## Lattice parameter a, density and band gap of crystals of space group Fd-3m that contain oxygen

This table gives calculated values of the lattice parameter a, density and band gap for 17 crystals of space group Fd-3m that contain oxygen. All calculations were carried out with PBE in GPAW 26.7.0.

| crystal | a (Å) | density (g/cm³) | band gap (eV) |
|---|---|---|---|
| CsCr2O6 | 9.8573 | 4.617 | 0.00 |
| NiO2 | 7.9791 | 4.743 | 1.16 |
| Rh3O4 | 8.7520 | 7.386 | 0.00 |
| KAlO2 | 8.0996 | 2.452 | 2.89 |
| RbAlO2 | 8.1455 | 3.551 | 3.37 |
| CuO2 | 8.2926 | 4.451 | 0.00 |
| CsOs2O6 | 10.2210 | 7.581 | 0.00 |
| CsMo2O6 | 10.3900 | 4.984 | 0.00 |
| SiO2 | 7.5028 | 1.890 | 5.31 |
| AgO2 | 9.1132 | 4.910 | 0.00 |
| Y2Si2O7 | 9.6950 | 5.044 | 4.99 |
| Sr2Ta2O7 | 10.7379 | 6.965 | 1.66 |
| AlTlO2 | 8.1131 | 6.551 | 2.15 |
| CsAlO2 | 8.2342 | 4.566 | 4.22 |
| Y2Ti2O7 | 10.1529 | 4.894 | 2.81 |
| CsW2O6 | 10.4272 | 6.990 | 0.00 |
| Ca2Ta2O7 | 10.5334 | 6.298 | 2.31 |

On the whole, the density is higher where the lattice parameter a is larger. The trend does not hold everywhere. Compare CsCr2O6 and AlTlO2, with a lattice parameter a of 9.8573 Å and 8.1131 Å respectively. Although CsCr2O6 has the larger lattice parameter a, its density of 4.617 g/cm³ is lower than the 6.551 g/cm³ found for AlTlO2. Compare NiO2 and KAlO2. Their lattice parameters a are close, 7.9791 Å and 8.0996 Å, yet their densities are not: 4.743 g/cm³ for NiO2 against 2.452 g/cm³ for KAlO2.

As is usual for PBE, the calculated band gaps are likely to be smaller than measured ones.